### Point defects in crystals that contain copper: density of states near the Fermi level, distance to the site's neighbours and change in volume per atom

The density of states near the Fermi level, distance to the site's neighbours and change in volume per atom shown here were calculated for 8 point defects in crystals that contain copper with VASP 6.6.1 at the r2SCAN level.

```
crystal,crystal structure,defect,DOS within 0.4 eV of the Fermi level (states/eV per atom),mean distance to neighbours (Å),change in volume (%)
Al3Cu4Ru3,Pm,12.5% Pd,0.557,2.67,1.757
Co2CuS4,spinel,12.5% Si,0.420,2.29,1.012
Al4CuIr,I422,"Cd-doped, cell of 24 atoms",0.374,3.02,1.690
Al4Cu,I4/mmm,25% Ge,0.367,2.81,3.585
CuAgSn,I4/mmm,25% Zn,0.334,2.76,-4.106
AlCu2Ag,Pm,12.5% Au,0.265,2.73,0.021
Ga2Cu,P4/mmm,6.25% Si,0.251,2.63,-0.273
SrCu4As2,R-3m,12.5% Si,0.225,2.70,-0.136
```

Most crystals with a larger change in volume per atom also have a higher density of states near the Fermi level, with some exceptions. Al4Cu with 25% Ge and Co2CuS4 with 12.5% Si go against this. Al4Cu with 25% Ge has the larger change in volume per atom (3.585 % against 1.012 %), yet its density of states near the Fermi level, 0.367 states/eV per atom, is lower than that of Co2CuS4 with 12.5% Si, 0.420 states/eV per atom. Al4Cu with 25% Ge has the largest change in volume per atom in the table (3.585 %), and CuAgSn with 25% Zn has the smallest change in volume per atom (-4.106 %). The mean change in volume per atom is 1.763 % among the 4 crystals that contain aluminium and -0.876 % among the others.